Table of minimum direct gap, electron affinity, ionisation energy and surface energy for films with (11-20) faces

We calculated the minimum direct gap, electron affinity, ionisation energy and surface energy of 10 films with (11-20) faces with PBEsol. The calculations were run in Quantum ESPRESSO, and the results are collected in the table below.

| crystal | crystal structure | film | minimum direct gap (eV) | electron affinity (eV) | ionisation energy (eV) | surface energy (J/m²) |
|---|---|---|---|---|---|---|
| Al2O3(11-20) | R-3 | 4.8 Å | 3.564 | 3.505 | 7.03 | 1.6 |
| MgTe(11-20) | wurtzite | 20.5 Å | 2.513 | 3.361 | 5.87 | 0.3 |
| Mg2Cd3Te5(11-20) | R3m | 6.9 Å | 1.813 | 3.604 | 5.42 | 0.3 |
| Ga2In3As5(11-20) | R3m | 4.2 Å | 1.700 | 3.690 | 5.18 | 0.5 |
| Zn4HgTe5(11-20) | R3m | 6.5 Å | 1.465 | 3.717 | 5.15 | 0.3 |
| ZnHg4Te5(11-20) | R3m | 6.8 Å | 0.882 | 4.076 | 4.96 | 0.2 |
| CdPbSeS(11-20) | R3m | 8.2 Å | 1.599 | 3.673 | 4.88 | 0.4 |
| CdSnTeSe(11-20) | R3m | 6.4 Å | 1.479 | 3.590 | 4.88 | 0.3 |
| In2CS(11-20) | R3m | 5.7 Å | 0.453 | 4.361 | 4.78 | 0.9 |
| GeSn2Te2Se(11-20) | P3m1 | 6.4 Å | 0.541 | 4.228 | 4.53 | 0.4 |

The largest minimum direct gap in the table belongs to Al2O3(11-20) (3.564 eV). The smallest minimum direct gap belongs to In2CS(11-20) (0.453 eV). The minimum direct gap and the electron affinity tend to run in opposite directions here. Where the minimum direct gap is larger, the electron affinity is mostly smaller. Compare Ga2In3As5(11-20) with CdSnTeSe(11-20): the minimum direct gap of Ga2In3As5(11-20) is larger (1.700 eV against 1.479 eV), while its electron affinity is larger (3.690 eV against 3.590 eV). This runs against the tendency.